Density, maximum zone-centre phonon frequency without LO shift and minimum optical phonon frequency of crystals that contain tin

This section reports calculated values of the density, maximum zone-centre phonon frequency without LO shift and minimum optical phonon frequency for 12 crystals that contain tin. All calculations were carried out in the unnamed code at the r2SCAN level.

| crystal | density (g/cm³) | max. phonon at Γ, no LO shift (cm⁻¹) | min. optical phonon at Γ (cm⁻¹) |
|---|---|---|---|
| GeSnC6 (P-42m) | 5.775 | 997.40 | 213 |
| HfPtSn (half-Heusler) | 12.801 | 171.36 | 153 |
| PdSnH6 (R-3) | 4.205 | 1661.89 | 147 |
| HfTiNi2Sn2 (Pmn2_1) | 8.957 | 268.01 | 84 |
| SrCdSnH2 (P3m1) | 5.489 | 1388.24 | 79 |
| YSn3 (Fm-3m) | 6.710 | 100.16 | 63 |
| Cu2Sn3 (P-3m1) | 7.612 | 167.84 | 57 |
| BaSnP2O8 (C2/m) | 4.345 | 1187.38 | 55 |
| LaSn3 (Cu3Au type) | 7.440 | 141.28 | 40 |
| ZnAg2SnSe3S (Cm) | 5.465 | 311.85 | 35 |
| EuSn3 (Cu3Au type) | 7.841 | 129.02 | -26 |
| SnO2 (C222_1) | 3.663 | 948.48 | -62 |

Of all crystals listed, HfPtSn shows the highest density (12.801 g/cm³). At the other end of the range stands SnO2, with 3.663 g/cm³. As a rule, though not without exceptions, a higher density is accompanied by a lower maximum zone-centre phonon frequency without LO shift.

A counterexample is provided by HfPtSn and YSn3. The former has the higher density, 12.801 g/cm³ as opposed to 6.710 g/cm³, but the higher maximum zone-centre phonon frequency without LO shift, 171.36 cm⁻¹ as opposed to 100.16 cm⁻¹. A similar density does not imply a similar maximum zone-centre phonon frequency without LO shift. For SrCdSnH2 and ZnAg2SnSe3S, the density is 5.489 g/cm³ and 5.465 g/cm³, respectively, while the maximum zone-centre phonon frequency without LO shift is 1388.24 cm⁻¹ and 311.85 cm⁻¹. In the phonon table above, a negative frequency denotes an imaginary mode, which indicates that the structure is not stable in this form. It should be kept in mind that not every crystal considered here is known to be synthesisable. Some exist only as calculated structures.